### Computed mean nearest-neighbour distance and density for crystals of space group Immm that contain palladium

Below are 14 crystals of space group Immm that contain palladium with their mean nearest-neighbour distance and density. The values come from calculations with MACE-MPA-0, run in MACE 0.3.16. The mean atomic mass is not a calculated result. It follows from the formula.

| crystal | mean atomic mass (u) | mean nearest-neighbour distance (Å) | density (g/cm³) |
|---|---|---|---|
| Li2PdO2 | 30 | 1.989 | 4.7 |
| Ca2PdO3 | 39 | 2.110 | 4.8 |
| Co2PdSi6 | 44 | 2.342 | 5.2 |
| NiPd2Si6 | 49 | 2.391 | 5.3 |
| Sr2PdO3 | 55 | 2.197 | 5.8 |
| MnFeNi5Pd | 64 | 2.567 | 8.9 |
| Co4Pd | 68 | 2.436 | 9.5 |
| Fe3Pd | 68 | 2.510 | 8.8 |
| Ni5Pd2 | 72 | 2.507 | 9.8 |
| PdPb2O3 | 95 | 2.250 | 9.7 |
| PdRh2 | 104 | 2.717 | 11.9 |
| Pd3Ir2 | 141 | 2.701 | 15.8 |
| Pd3Pt2 | 142 | 2.777 | 15.3 |
| Au2Pd3 | 143 | 2.841 | 14.3 |

The density is highest for Pd3Ir2 (15.8 g/cm³) and lowest for Li2PdO2 (4.7 g/cm³). Most pairs of crystals follow one pattern. The one with the higher density also has the higher mean atomic mass. Not every pair fits. For Pd3Ir2 the density is 15.8 g/cm³, for Au2Pd3 it is 14.3 g/cm³, so Pd3Ir2 has the higher density. Its mean atomic mass, 141 u, is still lower than that of Au2Pd3, 143 u. The atoms of Au2Pd3 are heavier on average than those of Pd3Ir2. Yet Au2Pd3 is the less dense crystal. Its atoms take more room, 16.5 Å³ against 14.8 Å³. Since density is mean atomic mass divided by volume per atom, this explains it. Of these crystals, 4 contain oxygen. Their mean density is 6.2 g/cm³, against 10.5 g/cm³ for the others.